Calculated work function and mean nearest-neighbour distance for single layers

For 13 single layers I calculated the work function and mean nearest-neighbour distance with PBEsol, using the unnamed code. The results are in the table.

| crystal | work function (eV) | mean nearest-neighbour distance (Å) |
|---|---|---|
| VNi3Te8 | 4.5 | 2.5457 |
| Ta4WS10 | 5.9 | 2.4396 |
| HfNbTe2SeS | 4.8 | 2.6232 |
| ZrTiTe4 | 4.9 | 2.7848 |
| RuBr3 | 5.5 | 2.4762 |
| HfTeSe | 4.8 | 2.7214 |
| Zr2Hf2Te4SeS3 | 5.0 | 2.6470 |
| TaNb3S8 | 6.1 | 2.4526 |
| ZrTiSnTe6 | 5.1 | 2.8137 |
| ZnPd5Br2 | 5.0 | 2.6277 |
| TiPO3 | 4.5 | 1.6783 |
| TiPS3 | 4.3 | 2.1442 |
| ZrWS4 | 5.4 | 2.4442 |

In this set, knowing the mean nearest-neighbour distance of a crystal tells me little about its work function. I get the largest mean nearest-neighbour distance for ZrTiSnTe6, at 2.8137 Å, and the smallest mean nearest-neighbour distance for TiPO3, at 1.6783 Å.